Films with (10-10) faces, with band gap, ionisation energy, electron affinity and mean nearest-neighbour distance

Calculated band gap, ionisation energy, electron affinity and mean nearest-neighbour distance are tabulated for 11 films with (10-10) faces. Calculations were done with r2SCAN in VASP.

\begin{tabular}{lrrrrrr}
\hline
crystal & crystal structure & film & band gap (eV) & ionisation energy (eV) & electron affinity (eV) & mean nearest-neighbour distance (Å) \\
\hline
MgS(10-10) & wurtzite & 3.5 Å & 4.2 & 6.617 & 2.369 & 2.3514 \\
Al2GaB3N6(10-10) & P31m & 12.8 Å & 3.0 & 5.133 & 2.175 & 1.6055 \\
MgZn3Cd2S6(10-10) & P31m & 5.9 Å & 3.0 & 6.415 & 3.463 & 2.3229 \\
AlN(10-10) & P6\_3/mmc & 8.6 Å & 2.4 & 4.926 & 2.547 & 1.8779 \\
NaLaTe2(10-10) & R-3m & 7.9 Å & 1.9 & 5.478 & 3.578 & 3.0913 \\
Zr2HfS6(10-10) & P-3m1 & 8.1 Å & 1.6 & 6.753 & 5.185 & 2.4432 \\
CdSe(10-10) & wurtzite & 11.4 Å & 1.6 & 5.959 & 4.404 & 2.6060 \\
InSb(10-10) & wurtzite & 4.0 Å & 1.4 & 5.032 & 3.626 & 2.8109 \\
HgSe(10-10) & P3\_121 & 6.2 Å & 1.3 & 5.727 & 4.444 & 2.5150 \\
ZnS(10-10) & P6\_3mc & 4.4 Å & 1.1 & 5.127 & 3.996 & 2.1795 \\
LiGaPb2O6(10-10) & P-31m & 18.7 Å & 0.3 & 6.591 & 6.244 & 1.9951 \\
\hline
\end{tabular}

A tendency is seen: as the band gap rises, the electron affinity mostly falls. Compare Zr2HfS6(10-10) (band gap 1.6 eV, electron affinity 5.185 eV) with ZnS(10-10) (band gap 1.1 eV, electron affinity 3.996 eV). Zr2HfS6(10-10) has the larger band gap, yet the larger electron affinity. At 6.244 eV, the electron affinity of LiGaPb2O6(10-10) is the largest in the table. The smallest is that of Al2GaB3N6(10-10), at 2.175 eV.